## Calculated maximum gap near the Fermi level and substitution energy for point defects in crystals that contain oxygen

For 10 point defects in crystals that contain oxygen the table gives maximum gap near the Fermi level and substitution energy, each value calculated at the r2SCAN level with VASP.

| crystal | crystal structure | defect | max. gap near the Fermi level (eV) | substitution energy (eV) |
|---|---|---|---|---|
| Cs4AgAu3O4 | Fmm2 | Pb-doped, cell of 36 atoms | 1.054 | 0.720 |
| GeO2 | Pbcn | Sn-doped, cell of 24 atoms | 2.617 | 0.313 |
| La2O3 | Ia-3 | Lu-doped, cell of 40 atoms | 3.694 | -0.002 |
| Mg2GeO4 | spinel | In-doped, cell of 56 atoms | 3.875 | 3.286 |
| Li2ZrTeO6 | R3 | Cu-doped, cell of 40 atoms | 1.291 | 3.571 |
| BeO | wurtzite | P-doped, cell of 72 atoms | 5.028 | 11.619 |
| CaWO4 | I4_1/a | Mg-doped, cell of 24 atoms | 4.215 | 2.281 |
| MgZnO2 | Cm | Al-doped, cell of 36 atoms | 2.558 | 0.121 |
| Ta2O5 | Cmmm | Pd-doped, cell of 28 atoms | 1.021 | 11.724 |
| MgZn3O4 | Pm-3m | N-doped, cell of 32 atoms | 1.602 | 5.049 |

If you run down the column, P-doped BeO has the largest maximum gap near the Fermi level at 5.028 eV, and Pd-doped Ta2O5 has the smallest at 1.021 eV. If you try to line up the maximum gaps near the Fermi level against the substitution energies, no clear pattern comes out for these crystals. We treat the defects as neutral, and the energies refer to exchanging atoms with the pure elements.